Calculated lattice parameter a, density, Young's modulus and elastic constant C44 of crystals with the Heusler structure

So far, 15 crystals with the Heusler structure have been calculated with SevenNet-l3i5 in SevenNet 0.13.0, and their lattice parameter a, density, Young's modulus and elastic constant C44 are listed in the table.

| crystal | a (Å) | density (g/cm³) | Young's modulus (GPa) | C44 (GPa) |
|---|---|---|---|---|
| LuYCu2 | 6.87 | 8.02 | 67.57 | 24.1 |
| Hf2NiRu | 6.45 | 12.81 | 82.31 | 32.0 |
| NbAlW2 | 6.39 | 12.41 | 194.88 | 112.6 |
| MgScCu2 | 6.36 | 5.07 | 85.11 | 34.4 |
| FeRu2Bi | 6.35 | 12.12 | 13.34 | 2.4 |
| ZrAlCu2 | 6.24 | 6.69 | 78.50 | 34.6 |
| ScTaFe2 | 6.15 | 9.62 | 134.97 | 43.3 |
| TiAlRu2 | 6.10 | 8.12 | 132.43 | 39.1 |
| LiPd2Ge | 6.09 | 8.60 | 57.60 | 46.9 |
| TlFeCo2 | 6.05 | 11.35 | 68.50 | 47.6 |
| Ru2SiAs | 6.00 | 9.39 | 48.98 | 10.0 |
| Ru2SiGe | 5.97 | 9.44 | 89.29 | 21.9 |
| TaAlFe2 | 5.91 | 10.30 | 201.24 | 93.5 |
| CrAlFe2 | 5.67 | 6.95 | 161.29 | 80.4 |
| Fe2CoNi | 5.56 | 8.86 | 141.88 | 165.1 |

Among these crystals, Hf2NiRu has the highest density (12.81 g/cm³) and MgScCu2 the lowest (5.07 g/cm³). Here, lattice parameter a seems unrelated to density.